Below are the band gaps of 11 crystals of space group Fd-3m. The values are results of PBE calculations carried out with FLEUR MaX-R8.1. The geometries were taken from earlier relaxations with PBEsol. The mean atomic mass given in the table is obtained from the formula, not from the calculations.

```
crystal   mean atomic mass (u)  band gap (eV)
Nb2C                      65.9            0.0
Lu2Sn2O7                  63.6            2.8
LiIn                      60.9            0.0
LiCd                      59.7            0.0
Sn3N4                     58.9            0.5
SnO2                      50.2            1.7
Ge3N4                     39.1            2.2
Ni3N4                     33.2            0.0
TiO2                      26.6            3.3
KAlO2                     24.5            3.0
Si3N4                     20.0            3.4
```

For Si3N4 3.4 eV, Ge3N4 2.2 eV, Sn3N4 0.5 eV, where only one element changes down its group, the band gap becomes smaller at every step. There is a tendency for the mean atomic mass to be lower in crystals whose band gap is larger.

The trend is broken by Lu2Sn2O7 and Ni3N4. With 2.8 eV, Lu2Sn2O7 has a larger band gap than Ni3N4 with 0.0 eV, but the mean atomic mass of Lu2Sn2O7 (63.6 u) is higher than that of Ni3N4 (33.2 u). Of the crystals in the table, 4 contain oxygen. Their mean band gap is 2.7 eV, while that of the others is 0.9 eV.

Band gaps calculated with PBE are usually smaller than measured ones.